Listed here are 6 crystals that contain barium together with their density, maximum zone-centre phonon frequency without LO shift and bulk modulus. The calculations used PBE as implemented in GPAW 26.7.0.

```
crystal,structure,density (g/cm³),"max. phonon at Γ, no LO shift (cm⁻¹)",bulk modulus (GPa)
Ba2ZnSeO6,Fm-3m,6.5,584.44,116.55
BaCd2TeC,P3m1,6.3,388.71,43.64
BaNaIn3P4,P-43m,3.9,348.86,40.82
BaSrHf2O6,Fm-3m,7.7,818.80,160.47
BaSeS,Cc,4.3,330.62,32.53
Ba2NbBiO6,Fm-3m,6.9,747.36,124.29
```

Density ranges from 3.9 g/cm³ for BaNaIn3P4 up to 7.7 g/cm³ for BaSrHf2O6. On the whole, density follows maximum zone-centre phonon frequency without LO shift: where the maximum zone-centre phonon frequency without LO shift is higher, the density tends to be higher.

The trend does not hold for BaNaIn3P4 and BaSeS. Although the maximum zone-centre phonon frequency without LO shift of BaNaIn3P4 is higher (348.86 cm⁻¹ versus 330.62 cm⁻¹), its density is lower (3.9 g/cm³ versus 4.3 g/cm³). Averaged over the 3 crystals that contain oxygen, the density is 7.0 g/cm³. The remaining crystals average 4.8 g/cm³.